For 9 films with (010) faces, we calculated the mean nearest-neighbour distance and electron affinity with PBEsol in Quantum ESPRESSO, and the results are gathered in the table below.

```
crystal         crystal structure                   film  mean nearest-neighbour distance (Å)  electron affinity (eV)
SnSiO4(010)                     –  9 Å, O at the surface                                1.787                   5.812
Nb2O5(010)                   Pmmn                 19.3 Å                                1.863                   4.708
AlBN2(010)                 Pmn2_1                 10.1 Å                                1.638                   4.649
ZrSi3O8(010)                 Cmmm                  9.5 Å                                1.775                   4.416
TiO2(010)                    Pnma                  3.7 Å                                1.811                   4.336
Cd3SeS2(010)                 Imm2                  6.3 Å                                2.492                   4.165
Cd3HgTe4(010)                  Cm                  6.9 Å                                2.768                   3.788
AlGa3As3P(010)                 Cm                  4.0 Å                                2.354                   3.766
HfO2(010)                P2_12_12                 10.3 Å                                2.007                   1.856
```

The largest electron affinity in the table belongs to SnSiO4(010) (5.812 eV). The smallest electron affinity belongs to HfO2(010) (1.856 eV). Crystals with a larger electron affinity mostly have a smaller mean nearest-neighbour distance, although this is a tendency rather than a strict rule. Compare SnSiO4(010) with AlBN2(010). Although the electron affinity of SnSiO4(010) (5.812 eV) is larger than that of AlBN2(010) (4.649 eV), the mean nearest-neighbour distance of SnSiO4(010) (1.787 Å) is larger than that of AlBN2(010) (1.638 Å).